Point defects in crystals that contain gallium: maximum shift of a host atom and maximum gap near the Fermi level from calculations

The table below lists 9 point defects in crystals that contain gallium with their maximum shift of a host atom and maximum gap near the Fermi level. All of these values come from LDA calculations run in VASP 6.6.1.

| crystal | crystal structure | defect | max. shift of a host atom (Å) | max. gap near the Fermi level (eV) |
|---|---|---|---|---|
| Al5GaSb4As2 | C2 | Al vacancy (site 5 of 5), cell of 35 atoms | 0.41 | 0.41 |
| Ga3InGeO8 | Cm | O interstitial, cell of 27 atoms | 0.99 | 1.43 |
| Ga2O3 | R-3c | Li interstitial, cell of 41 atoms | 0.27 | 3.00 |
| Mg2AlGa3O8 | Imm2 | Ga vacancy (4-fold site), cell of 27 atoms | 0.16 | 3.02 |
| Al3GaAsP3 | R3m | P vacancy (next to 4 Al), cell of 31 atoms | 0.34 | 0.27 |
| Ga3PO7 | R3m | Li interstitial, cell of 34 atoms | 0.16 | 3.61 |
| Al3GaO6 | R3 | Al-on-Ga antisite, cell of 40 atoms | 0.06 | 5.25 |
| La2AlGaO6 | C2/m | Al-on-Ga antisite, cell of 40 atoms | 0.06 | 3.83 |
| Sc2AlGaO6 | R3 | Li interstitial, cell of 41 atoms | 0.24 | 4.38 |

For the 6 crystals that contain aluminium, the maximum shift of a host atom averages 0.21 Å, compared with 0.47 Å for the remaining ones. The maximum gap near the Fermi level and the maximum shift of a host atom mostly pull in opposite directions here. Where the maximum gap near the Fermi level is larger, the maximum shift of a host atom is usually smaller. The O interstitial in Ga3InGeO8 and the P vacancy in Al3GaAsP3 go against the trend. The O interstitial in Ga3InGeO8 has the larger maximum gap near the Fermi level of the two (1.43 eV versus 0.27 eV), but its maximum shift of a host atom of 0.99 Å is larger than the 0.34 Å we get for the P vacancy in Al3GaAsP3.